### Data on crystals that contain tin: Young's modulus, Poisson's ratio and volume per atom

The table below gives the Young's modulus, Poisson's ratio and volume per atom of 15 crystals that contain tin, calculated with PBEsol in the unnamed plane-wave code.

```
crystal               Young's modulus (GPa)  Poisson's ratio  volume per atom (Å³)
SnSe2 (Pbca)                             10           0.4466                  28.3
Ag5Sn (C2)                               77           0.3811                  17.6
ZnAg2SnSe3S (Cm)                         45           0.3703                  24.7
Co2Cu2AgAuSn2 (Pmmm)                    137           0.3528                  14.5
Cu2HgSnTeSeS2 (Cm)                       57           0.3503                  23.6
Ni2CuSn (Pmmm)                          164           0.3403                  12.8
Mg3CdSiSnO8 (R3m)                       166           0.3200                  11.1
FeRu5Sn6 (C2/m)                         165           0.3174                  19.1
CdSn4Te5 (I4)                            62           0.2848                  30.2
Rb2SnCl6 (Fm-3m)                         17           0.2706                  28.6
Mg2SnS3 (P-3m1)                         100           0.2656                  19.7
Si11Sn (P3m1)                           123           0.2607                  21.1
Sn3TeSe2 (C2/c)                          75           0.2581                  27.8
Sn5Te4Se (I4/mmm)                        72           0.2524                  30.2
Si8Sn3C (Cm)                            131           0.2412                  21.0
```

On the whole, a higher Young's modulus goes with a smaller volume per atom. The tendency does not hold for Sn5Te4Se and ZnAg2SnSe3S. Here the crystal with the higher Young's modulus, Sn5Te4Se (72 GPa against 45 GPa), has the larger volume per atom (30.2 Å³ against 24.7 Å³). The Young's modulus of Mg3CdSiSnO8, 166 GPa, is close to that of FeRu5Sn6, 165 GPa. Their volumes per atom, however, are 11.1 Å³ and 19.1 Å³.